Listed are 8 copper-doped crystals and their change in volume per atom and substitution energy. The calculations used MACE-MPA-0 and were carried out in MACE.

```json
[
  {"crystal": "MnCoSb", "crystal structure": "half-Heusler", "defect": "Cu-doped, cell of 24 atoms", "change in volume (%)": 1.25, "substitution energy (eV)": 0.405},
  {"crystal": "Mn3Ni3AsP2", "crystal structure": "P-6", "defect": "Cu-doped, cell of 27 atoms", "change in volume (%)": 0.90, "substitution energy (eV)": 1.039},
  {"crystal": "In3Ni2", "crystal structure": "P-3m1", "defect": "Cu-doped, cell of 30 atoms", "change in volume (%)": 0.59, "substitution energy (eV)": 0.517},
  {"crystal": "Co2NiSiGe", "crystal structure": "P-6m2", "defect": "Cu-doped, +1.5% biaxial strain in the (0001) plane, cell of 30 atoms", "change in volume (%)": 0.46, "substitution energy (eV)": 0.905},
  {"crystal": "AlRh", "crystal structure": "CsCl type", "defect": "Cu-doped, cell of 32 atoms", "change in volume (%)": -0.15, "substitution energy (eV)": 1.673},
  {"crystal": "AuPt3", "crystal structure": "Cu3Au type", "defect": "Cu-doped, cell of 32 atoms", "change in volume (%)": -1.06, "substitution energy (eV)": -0.597},
  {"crystal": "Li4Mg3Cd", "crystal structure": "R-3m", "defect": "Cu-doped, cell of 32 atoms", "change in volume (%)": -2.85, "substitution energy (eV)": 0.329},
  {"crystal": "Li3NbS4", "crystal structure": "P-43m", "defect": "Cu-doped, cell of 32 atoms", "change in volume (%)": -3.28, "substitution energy (eV)": 1.566}
]
```

The change in volume per atom ranges from -3.28 % for Cu-doped Li3NbS4 to 1.25 % for Cu-doped MnCoSb. The change in volume per atom does not follow the substitution energy in any consistent way here. The mean change in volume per atom is 0.65 % for the 3 crystals that contain nickel and -1.22 % for all others. All defects here are neutral, and their energies refer to exchange of atoms with the pure elements.